## Cadmium vacancies, with calculated outward shift of the neighbours and maximum shift of a host atom

Listed below are 18 cadmium vacancies. For each, the outward shift of the neighbours and maximum shift of a host atom were calculated with Stillinger-Weber, using LAMMPS 22 Jul 2025.

| crystal | crystal structure | defect | mean outward shift of neighbours (Å) | max. shift of a host atom (Å) |
|---|---|---|---|---|
| HgCdTe2 | Cm | Cd vacancy (site 1 of 3), cell of 35 atoms | −0.576 | 0.59 |
| Cd2HgTe3 | I-4m2 | Cd vacancy, cell of 29 atoms | −0.574 | 0.60 |
| Cd8Te6SeS | Pmm2 | Cd vacancy (next to 1 Se and 3 Te), cell of 31 atoms | −0.367 | 0.54 |
| ZnCdSe2 | R3m | Cd vacancy, cell of 27 atoms | −0.282 | 0.45 |
| CdZnS2 | P3m1 | Cd vacancy, cell of 35 atoms | −0.270 | 0.42 |
| Cd3SeS2 | Imm2 | Cd vacancy (next to 2 S and 2 Se), cell of 29 atoms | −0.162 | 0.40 |
| ZnCd3Se2S2 | Cm | Cd vacancy (next to 2 S and 2 Se), cell of 31 atoms | −0.128 | 0.40 |
| Zn3Cd3TeSe3S2 | P31m | Cd vacancy, cell of 35 atoms | −0.064 | 0.19 |
| Cd4SeS3 | P3m1 | Cd vacancy (site 2 of 4), cell of 31 atoms | −0.045 | 0.06 |
| Cd3Se2S | Cm | Cd vacancy (site 5 of 6), cell of 23 atoms | −0.035 | 0.04 |
| CdS | wurtzite | Cd vacancy, cell of 35 atoms | 0.000 | 0.00 |
| Cd2HgS3 | P3m1 | Cd vacancy (site 2 of 2), cell of 23 atoms | 0.001 | 0.00 |
| CdSe | wurtzite | Cd vacancy, cell of 35 atoms | 0.001 | 0.00 |
| Cd5HgS6 | P3m1 | Cd vacancy (site 3 of 5), cell of 35 atoms | 0.003 | 0.00 |
| ZnCd6Se3S4 | R3m | Cd vacancy (site 4 of 6), cell of 41 atoms | 0.012 | 0.02 |
| Cd6Te3Se2S | P3m1 | Cd vacancy (site 2 of 6), cell of 35 atoms | 0.055 | 0.08 |
| Cd3TeSeS | P3m1 | Cd vacancy (next to 3 S and 1 Te), cell of 35 atoms | 0.089 | 0.13 |
| Cd5Te4S | R3m | Cd vacancy (site 2 of 5), cell of 29 atoms | 0.182 | 0.25 |

The largest value of the outward shift of the neighbours is 0.182 Å, for the Cd vacancy in Cd5Te4S. The smallest is −0.576 Å, for the Cd vacancy in HgCdTe2. Crystals with a larger maximum shift of a host atom mostly have a smaller outward shift of the neighbours. This is a tendency, and exceptions occur. The Cd vacancy in Cd5Te4S and the Cd vacancy in CdS go against this tendency. The Cd vacancy in Cd5Te4S has the larger maximum shift of a host atom of the two (0.25 Å against 0.00 Å). Yet its outward shift of the neighbours is larger (0.182 Å against 0.000 Å). Another exception is the pair of the Cd vacancy in Cd3TeSeS and the Cd vacancy in Cd2HgS3. The Cd vacancy in Cd3TeSeS has the larger maximum shift of a host atom, with 0.13 Å against 0.00 Å. Yet the outward shift of the neighbours of the Cd vacancy in Cd3TeSeS is larger, with 0.089 Å against 0.001 Å. Split the table by whether the crystals contain sulfur. The 14 that do have a mean outward shift of the neighbours of −0.052 Å. The others average −0.358 Å.